**Calculated density of states near the Fermi level and defect formation energy of point defects in crystals that contain palladium**

For 11 point defects in crystals that contain palladium, the table gives the density of states near the Fermi level and defect formation energy. The calculations used PBEsol as implemented in the unnamed plane-wave code.

```
crystal     crystal structure                                                                                    defect  DOS within 0.4 eV of the Fermi level (states/eV per atom)  defect formation energy (eV)
PdPtSi2                P2_1/m  Pd-on-Si antisite (site 2 of 2), −3% biaxial strain in the (010) plane, cell of 32 atoms                                                      0.263                          1.14
TiPdGe                  P-62m                                                          C interstitial, cell of 28 atoms                                                      0.582                          1.55
CoNi9Pd2               P4/mmm                                         Pd-on-Ni antisite (site 2 of 4), cell of 48 atoms                                                      1.414                          0.16
Mn2PdIr                  C2/m                                                              Pd vacancy, cell of 31 atoms                                                      1.002                          2.24
PdPt                   P4/mmm                                                              Pd vacancy, cell of 31 atoms                                                      1.467                          1.14
Mg4Pd3                    R-3                                                          H interstitial, cell of 29 atoms                                                      0.360                         −0.10
CoNiPd                   P3m1                                                              Ni vacancy, cell of 26 atoms                                                      1.208                          1.78
Rb2AgPdF6              I4/mmm                                                               F vacancy, cell of 29 atoms                                                      0.219                          2.69
La2ZnPd2Sn                 Pc                                                              Sn vacancy, cell of 23 atoms                                                      0.703                          2.15
PdPtGe2                  P2_1                                                       Pt-on-Pd antisite, cell of 32 atoms                                                      0.326                          0.11
NiPdSiGe               P2_1/m                                                              Ni vacancy, cell of 31 atoms                                                      0.333                          1.44
```

The defect formation energy is highest for the F vacancy in Rb2AgPdF6 and lowest for the H interstitial in Mg4Pd3. The density of states near the Fermi level shows no clear trend with the defect formation energy.

We consider neutral defects only. The energies assume that atoms are exchanged with the pure elements.